Crystals of three elements: formation energy and shear modulus

The table below lists the formation energy and shear modulus of 9 crystals of three elements, as calculated with PBEsol in VASP 6.6.1. The column giving the mean atomic mass follows from the formula and therefore carries no computational uncertainty.

| crystal | structure | formation energy (eV/atom) | shear modulus (GPa) | mean atomic mass (u) |
|---|---|---|---|---|
| CaMoSe4 | I4_1/a | -0.64 | 7.9 | 75.32 |
| CdHg5Te6 | P31m | -0.17 | 13.5 | 156.75 |
| GeSn3S4 | R3m | -0.40 | 18.5 | 69.62 |
| Al3Sb2As | Cmcm | -0.07 | 22.3 | 66.56 |
| Ta2PbO6 | P-31m | -2.58 | 45.3 | 73.90 |
| Si2SnC | I-42d | 0.29 | 68.8 | 46.72 |
| Sn3PbO8 | Cmmm | -1.55 | 73.1 | 57.61 |
| Sc4GaN5 | C2/m | -1.67 | 140.4 | 31.96 |
| Si2PbN4 | Imma | -0.09 | 144.2 | 45.63 |

The shear modulus ranges from 7.9 GPa for CaMoSe4 to 144.2 GPa for Si2PbN4. A tendency can be seen for the shear modulus to be lower in those crystals whose mean atomic mass is higher. CdHg5Te6 and CaMoSe4 illustrate that the relation is not strict: CdHg5Te6 has the higher mean atomic mass of the two (156.75 u against 75.32 u), yet the higher shear modulus (13.5 GPa against 7.9 GPa).